Listed below are the volume per atom, transverse speed of sound, longitudinal speed of sound and minimum direct gap of 14 crystals that contain calcium, as calculated with PBEsol in GPAW 26.7.0.

```
crystal             structure  volume per atom (Å³)  transverse speed of sound (km/s)  longitudinal speed of sound (km/s)  minimum direct gap (eV)
CaSiO3       cubic perovskite                 9.217                              6.20                              10.314                    4.818
Ca3ZnO4                 Pm-3m                12.692                              4.42                               7.523                    1.206
CaAlPO                 P6_3mc                17.342                              4.15                               7.242                    2.914
Ca3SeO2                 P-3m1                17.020                              3.77                               6.414                    1.648
Sr2CaMoO6               Fm-3m                13.870                              2.69                               5.954                    2.107
Ca4As2O                I4/mmm                22.223                              3.54                               5.861                    1.358
SrCaH4                 Pmc2_1                12.814                              3.25                               5.480                    3.608
CaLiAs                  P-6m2                21.131                              2.98                               5.084                    1.043
CaLiSb                 P4/nmm                24.375                              2.72                               4.482                    0.788
Ca4Bi2O                I4/mmm                25.879                              2.40                               4.091                    1.059
Rb2Ca2BrCl5              Cmmm                31.100                              2.12                               3.923                    4.648
CaAl2Se4                  I-4                25.282                              2.02                               3.608                    2.905
CaMg2Bi2                P-3m1                29.489                              2.05                               3.517                    0.576
K2Ca2BiAs                P4mm                36.071                              1.73                               3.158                    1.095
```

At the top end of the longitudinal speed of sound range stands CaSiO3 with 10.314 km/s. The bottom end is K2Ca2BiAs with 3.158 km/s. Crystals with a higher transverse speed of sound mostly have a higher longitudinal speed of sound as well, though the rule does not hold for every pair. For SrCaH4 and Sr2CaMoO6 the tendency is reversed: transverse speed of sound 3.25 km/s against 2.69 km/s, longitudinal speed of sound 5.480 km/s against 5.954 km/s, so SrCaH4 has the higher transverse speed of sound but the lower longitudinal speed of sound. Averaged over the 7 crystals that contain oxygen, the longitudinal speed of sound is 6.771 km/s, against 4.179 km/s for the rest.